## Computed lattice parameter a and elastic constant C12 for crystals with the zinc-blende structure that contain germanium

Calculations with PET-OMat-S, performed in UPET 0.3.1, provide the lattice parameter a and elastic constant C12 of the 6 crystals with the zinc-blende structure that contain germanium shown below. Values of the mean atomic mass come from the chemical formula alone and are not outputs of the calculations.

```
crystal  a (Å)  C12 (GPa)  mean atomic mass (u)
GePb      6.45       21.2                 139.9
InGe      6.25       42.9                  93.7
GeSn      6.21       31.3                  95.7
TaGe      5.84       89.0                 126.8
GaGe      5.82       46.8                  71.2
SiGe      5.60       46.1                  50.4
```

- Crystals with a higher elastic constant C12 generally have a smaller lattice parameter a.
- Compared with SiGe, TaGe has a higher elastic constant C12 (89.0 GPa versus 46.1 GPa) but a larger lattice parameter a (5.84 Å versus 5.60 Å), contrary to the general pattern.
- The highest elastic constant C12 belongs to TaGe (89.0 GPa), the lowest to GePb (21.2 GPa).